### Density and mean nearest-neighbour distance of crystals that contain oxygen

Calculations with SevenNet-l3i5 in SevenNet 0.13.0 were carried out for 8 crystals that contain oxygen, and the resulting density and mean nearest-neighbour distance are tabulated below. Values of the mean atomic mass derive from the formula rather than from the calculations.

| crystal | density (g/cm³) | mean nearest-neighbour distance (Å) | mean atomic mass (u) |
|---|---|---|---|
| LuClO (P4/nmm) | 6.569 | 2.4513 | 75 |
| Ru2Bi2O7 (Fd-3m) | 8.652 | 2.0770 | 67 |
| In2Ag2SO3 (Pm) | 6.613 | 2.2223 | 66 |
| MnRh2O4 (spinel) | 6.421 | 2.0829 | 46 |
| HfSiO4 (I-4m2) | 6.495 | 1.8430 | 45 |
| Ba3Si6N4O9 (P3) | 4.045 | 1.8002 | 35 |
| TiNiO3 (R-3) | 4.942 | 1.9134 | 31 |
| LiMg14BiO16 (P4/mmm) | 4.100 | 2.0763 | 25 |

LuClO has the largest mean nearest-neighbour distance of the table, 2.4513 Å, and Ba3Si6N4O9 the smallest, 1.8002 Å. The mean nearest-neighbour distance mostly increases along with the mean atomic mass. This does not hold for HfSiO4 and LiMg14BiO16. The mean atomic mass of HfSiO4 is higher, 45 u against 25 u, while its mean nearest-neighbour distance is smaller, 1.8430 Å against 2.0763 Å.